**Point defects in crystals that contain selenium: change in volume per atom and distance to the site's neighbours**

The table below lists change in volume per atom and distance to the site's neighbours for 19 point defects in crystals that contain selenium, all calculated with r2SCAN+D3(BJ) in GPAW 26.7.0.

| crystal | crystal structure | defect | change in volume (%) | mean distance to neighbours (Å) |
|---|---|---|---|---|
| PtSnSe3S | Pm | 25% Al | -3.941 | 2.536 |
| WSe2 | P6_3/mmc | Sn-doped, cell of 24 atoms | 1.814 | 2.925 |
| Ga4Te3Se | P3m1 | Sb-doped, cell of 32 atoms | -1.397 | 2.575 |
| NbWSe4 | P-6m2 | 25% Bi | 4.888 | 3.073 |
| Hf4TeSe7 | Pm | 14.3% Bi | 2.793 | 3.056 |
| WMoSe2S2 | P3m1 | 12.5% Sb | 1.225 | 2.767 |
| Mo2Se3S | P3m1 | Cl-doped, cell of 24 atoms | 0.651 | 2.527 |
| TaWSeS3 | P3m1 | 8.33% P | 0.227 | 2.445 |
| NbMoSe4 | P-6m2 | 25% Bi | 4.698 | 2.968 |
| Mo4Se5S3 | P3m1 | 20% P | -2.385 | 2.410 |
| Bi5SbTe5Se4 | P3m1 | 25% I | 4.301 | 3.217 |
| Ga4Se3S | Pm | As-doped, cell of 32 atoms | -1.007 | 2.398 |
| SnSeS | Pm | 25% I | 8.046 | 3.069 |
| NbWSe3S | P3m1 | 16.7% Bi | 1.945 | 2.992 |
| GaSe | P-6m2 | Pb-doped, cell of 32 atoms | 2.287 | 2.741 |
| W3MoSeS7 | P3m1 | 14.3% Sb | 3.279 | 2.874 |
| TaSe2 | P6_3/mmc | 25% V | -1.620 | 2.522 |
| Mo4TeSe3S4 | Pm | 25% Nb | 1.337 | 2.476 |
| Hf2TeSe2S | P3m1 | 25% Cl | -0.178 | 2.698 |

The distance to the site's neighbours runs from 2.398 Å for As-doped Ga4Se3S up to 3.217 Å for Bi5SbTe5Se4 with 25% I. There is a general tendency for a larger change in volume per atom to come with a larger distance to the site's neighbours. Compare TaWSeS3 with 8.33% P with PtSnSe3S with 25% Al: change in volume per atom is 0.227 % and -3.941 %, distance to the site's neighbours is 2.445 Å and 2.536 Å. So TaWSeS3 with 8.33% P has the larger change in volume per atom but the smaller distance to the site's neighbours.